The table lists the electron affinity, mean nearest-neighbour distance, band gap and ionisation energy of 10 films with (001) faces that contain oxygen, calculated with PBEsol in Quantum ESPRESSO 7.5.

| crystal | crystal structure | film | electron affinity (eV) | mean nearest-neighbour distance (Å) | band gap (eV) | ionisation energy (eV) |
|---|---|---|---|---|---|---|
| ZrSO(001) | P2_13 | 8.5 Å | 2.90 | 2.16 | 1.982 | 4.9 |
| LiGaO2(001) | I4_1/amd | 6.4 Å | 4.35 | 1.98 | 1.307 | 5.7 |
| ZrTiO4(001) | C2/m | 14.5 Å | 3.99 | 1.93 | 2.912 | 6.9 |
| SrWO4(001) | I4_1/a | 5.9 Å | 2.61 | 1.91 | 4.469 | 7.1 |
| LiNbO3(001) | C2/c | 9.8 Å | 3.50 | 1.86 | 2.776 | 6.3 |
| AgReO4(001) | I4_1/a | 11.3 Å | 5.13 | 1.86 | 1.966 | 7.1 |
| ZrGeO4(001) | – | 10 Å, O at the surface | 3.66 | 1.84 | 3.858 | 7.5 |
| BiVO4(001) | I4_1/a | 11.6 Å | 5.06 | 1.82 | 2.165 | 7.2 |
| YVO4(001) | I4_1/a | 5.6 Å | 4.14 | 1.80 | 3.192 | 7.3 |
| AlPO4(001) | P2_1 | 4.5 Å | 2.62 | 1.57 | 5.656 | 8.3 |

The mean nearest-neighbour distance is largest for ZrSO(001) (2.16 Å) and smallest for AlPO4(001) (1.57 Å). There is a tendency for the ionisation energy to be lower in crystals whose mean nearest-neighbour distance is larger. SrWO4(001) has a larger mean nearest-neighbour distance than LiNbO3(001) (1.91 Å against 1.86 Å), but its ionisation energy is higher (7.1 eV against 6.3 eV).